Table of outward shift of the neighbours and maximum shift of a host atom for gallium vacancies

For 18 gallium vacancies, the outward shift of the neighbours and maximum shift of a host atom were calculated with PBEsol using GPAW. The results are given in the table.

```
crystal     crystal structure                                      defect  mean outward shift of neighbours (Å)  max. shift of a host atom (Å)
AlGa2InSb4                R3m  Ga vacancy (site 2 of 2), cell of 31 atoms                                 -0.30                           0.44
Ga2InAs3                   Cm  Ga vacancy (site 1 of 4), cell of 23 atoms                                 -0.28                           0.39
NaGa4                  I4/mmm  Ga vacancy (4-fold site), cell of 24 atoms                                 -0.05                           0.07
Al7Ga                    Cmmm                Ga vacancy, cell of 31 atoms                                 -0.06                           0.14
Ga3InC3                 P-6m2  Ga vacancy (4-fold site), cell of 27 atoms                                  0.88                           1.16
Hf6Ga2Fe                P-62m                Ga vacancy, cell of 26 atoms                                 -0.03                           0.20
TiGa3                  I4/mmm  Ga vacancy (site 2 of 2), cell of 35 atoms                                 -0.04                           0.09
GaAlAs2                  P2/m                Ga vacancy, cell of 31 atoms                                 -0.02                           0.68
Be3Ga                   P-6m2                Ga vacancy, cell of 47 atoms                                 -0.11                           0.11
Al2Ga                    C2/m                Ga vacancy, cell of 35 atoms                                 -0.07                           0.10
Ga2BiSe4               P4/nnc  Ga vacancy (site 1 of 2), cell of 27 atoms                                  0.19                           1.04
CsGaS2                   C2/c                Ga vacancy, cell of 31 atoms                                 -0.08                           1.07
Zr2GaBiTe2              P-4m2                Ga vacancy, cell of 23 atoms                                 -0.03                           0.15
Nb3Ga2                 P4/mbm                Ga vacancy, cell of 29 atoms                                 -0.06                           0.13
Ga3AlAs4                 Pmm2  Ga vacancy (site 2 of 2), cell of 31 atoms                                 -0.26                           0.26
Ga2SbAs                 P-4m2                Ga vacancy, cell of 31 atoms                                 -0.34                           0.49
Ga4SnSe7                   Pc  Ga vacancy (site 3 of 4), cell of 23 atoms                                 -0.17                           1.44
GaAs              zinc blende                Ga vacancy, cell of 31 atoms                                 -0.29                           0.29
```

The largest outward shift of the neighbours in the table is found for the Ga vacancy in Ga3InC3, with 0.88 Å. The smallest outward shift of the neighbours is that of the Ga vacancy in Ga2SbAs, with -0.34 Å. Sorting the crystals by maximum shift of a host atom does not produce any clear ordering in outward shift of the neighbours.